**Films with (10-11) faces: mean nearest-neighbour distance and surface energy**

Using LAMMPS with rigid-ion Morse, the mean nearest-neighbour distance and surface energy were calculated for 11 films with (10-11) faces, and the results are collected in the table below.

```
crystal,crystal structure,film,mean nearest-neighbour distance (Å),surface energy (J/m²)
MgSiO3(10-11),R-3,8.0 Å,1.6853,1.70
Al2O3(10-11),R-3c,5.9 Å,1.7685,2.23
TiO2(10-11),P3_121,3.9 Å,1.8204,1.07
ZnGeO3(10-11),R-3,16.5 Å,1.8405,1.86
MgGeO3(10-11),R-3,16.4 Å,1.8503,1.93
TiNiO3(10-11),R-3,8.4 Å,1.8577,1.77
ZrGe2O6(10-11),P-31m,12.4 Å,1.8615,1.96
TiZnO3(10-11),R-3,12.5 Å,1.8741,1.66
ZnSnO3(10-11),R-3,8.9 Å,1.9622,2.50
Sc2O3(10-11),R-3c,8.8 Å,2.0377,2.12
CaSnO3(10-11),R-3,9.1 Å,2.0444,1.64
```

The highest surface energy is found for ZnSnO3(10-11) and the lowest for TiO2(10-11), with values of 2.50 J/m² and 1.07 J/m². No clear tendency links the mean nearest-neighbour distance to the surface energy in these results. Taking only the 3 crystals that contain titanium, the mean surface energy comes out as 1.50 J/m², compared with 1.99 J/m² for the remaining ones.